Here we compare 14 crystals that contain strontium. For each one the table gives the maximum zone-centre phonon frequency without LO shift and minimum optical phonon frequency. The values come from PET-OMat-S calculations in UPET.

\begin{tabular}{lrr}
\hline
crystal & max. phonon at Γ, no LO shift (cm⁻¹) & min. optical phonon at Γ (cm⁻¹) \\
\hline
Sr3ReH7 (P6\_3/mmc) & 1656 & -144 \\
SrCaRu2O6 (Fm-3m) & 705 & -234 \\
Sr2VMnO6 (P4/mmm) & 617 & -292 \\
SrTi2Si2 (P4mm) & 408 & 80 \\
SrMn2Si2 (P4mm) & 379 & 86 \\
SrLi2Ga (R-3m) & 342 & 77 \\
SrAg2S2 (I4\_1/amd) & 329 & 24 \\
SrCd2S3 (Cmmm) & 290 & -80 \\
Ba3Sr3Ge2S2 (P-4m2) & 277 & -50 \\
Sr2CdTeS6 (I4/m) & 240 & -150 \\
Sr3Zr3Co2Ni2 (Cm) & 236 & 53 \\
SrGa2CdPd (P4/nmm) & 189 & 44 \\
SrAu5 (P6/mmm) & 160 & 37 \\
Sr3Hg3As2P (P-6) & 158 & -72 \\
\hline
\end{tabular}

Sr2VMnO6 shows the lowest minimum optical phonon frequency, -292 cm⁻¹. SrMn2Si2 shows the highest, 86 cm⁻¹. The minimum optical phonon frequency neither rises nor falls in any clear way with the maximum zone-centre phonon frequency without LO shift here. Sr2CdTeS6 and Sr3Zr3Co2Ni2 have nearly the same maximum zone-centre phonon frequency without LO shift, 240 cm⁻¹ and 236 cm⁻¹. Their minimum optical phonon frequency differs clearly: -150 cm⁻¹ against 53 cm⁻¹. Negative phonon frequencies in the table signal imaginary modes. An imaginary mode shows that this form of the structure is not stable.